Table of density, mean nearest-neighbour distance and maximum atomic spin moment, crystals that contain oxygen

Calculations with rev-vdW-DF2 in VASP were carried out for 7 crystals that contain oxygen. The table gives the resulting density, mean nearest-neighbour distance and maximum atomic spin moment. The column for mean atomic mass requires no calculation of the kind described above. It is determined by the formula.

| crystal | structure | density (g/cm³) | mean nearest-neighbour distance (Å) | mean atomic mass (u) | max. spin moment of an atom (μB) |
|---|---|---|---|---|---|
| HfMnBr2O2 | Pmm2 | 5.801 | 2.2555 | 70.87 | 4.3 |
| NiCl2O8 | R-3 | 3.085 | 1.5118 | 23.42 | 1.6 |
| FeCuO4 | Amm2 | 5.213 | 1.8759 | 30.56 | 1.5 |
| Mn3GeO4 | Cm | 5.427 | 2.0193 | 37.68 | 4.2 |
| CuSe2O5 | C2/c | 4.530 | 1.7583 | 37.69 | 0.6 |
| CuGe2Pb3O6 | P4mm | 7.587 | 2.1612 | 77.20 | 0.1 |
| NiO2 | Fmmm | 3.995 | 1.7787 | 30.23 | 0.5 |

On the whole, the density is higher where the mean nearest-neighbour distance is larger, though the tendency is not strict. HfMnBr2O2 and CuGe2Pb3O6 run against this tendency. HfMnBr2O2 has the larger mean nearest-neighbour distance of the two (2.2555 Å against 2.1612 Å), yet its density is lower (5.801 g/cm³ against 7.587 g/cm³). Of the crystals in the table, CuGe2Pb3O6 has the highest density (7.587 g/cm³) and NiCl2O8 the lowest (3.085 g/cm³).